### Table of formation energy, density and mean nearest-neighbour distance for crystals of space group R-3m that contain silver

Calculations with PBEsol in VASP gave formation energy, density and mean nearest-neighbour distance for 15 crystals of space group R-3m that contain silver. The table collects the results. No calculation enters the mean atomic mass. It is fixed by the composition.

| crystal | formation energy (eV/atom) | density (g/cm³) | mean atomic mass (u) | mean nearest-neighbour distance (Å) |
|---|---|---|---|---|
| AgInTe2 | -0.17 | 7.6 | 119 | 2.939 |
| AgAuBr2 | -0.10 | 8.5 | 116 | 2.830 |
| LiLa2Ag3 | -0.15 | 7.7 | 101 | 2.916 |
| Ag5I2N | 0.33 | 7.8 | 101 | 2.559 |
| Fe6AgSn4 | 0.11 | 9.0 | 83 | 2.543 |
| Cu3Ag2 | 0.10 | 9.9 | 81 | 2.570 |
| Ni3Ag2 | 0.20 | 10.0 | 78 | 2.513 |
| CuAg7O4 | -0.12 | 7.4 | 74 | 1.987 |
| InAgCl2 | -0.58 | 5.0 | 73 | 2.823 |
| LiAg7O4 | -0.29 | 6.9 | 69 | 1.979 |
| Li3Ce2Ag | 0.16 | 5.5 | 68 | 2.869 |
| Li4InAgSn2 | -0.34 | 5.7 | 61 | 2.782 |
| LiAg4F5 | -1.29 | 7.1 | 53 | 2.321 |
| LiAgF2 | -1.95 | 5.4 | 38 | 2.017 |
| Mn4AgO8 | -1.53 | 4.8 | 35 | 1.947 |

The formation energy is highest for Ag5I2N (0.33 eV/atom). It is lowest for LiAgF2 (-1.95 eV/atom). Where the density is higher, the formation energy is usually higher too. Compare AgInTe2 with Li3Ce2Ag. The density of AgInTe2 is higher: 7.6 g/cm³ against 5.5 g/cm³. The formation energy of AgInTe2 is lower: -0.17 eV/atom against 0.16 eV/atom. The crystals Li3Ce2Ag and LiAgF2 have nearly the same density, 5.5 g/cm³ and 5.4 g/cm³. Their formation energy differs clearly, with 0.16 eV/atom for Li3Ce2Ag and -1.95 eV/atom for LiAgF2.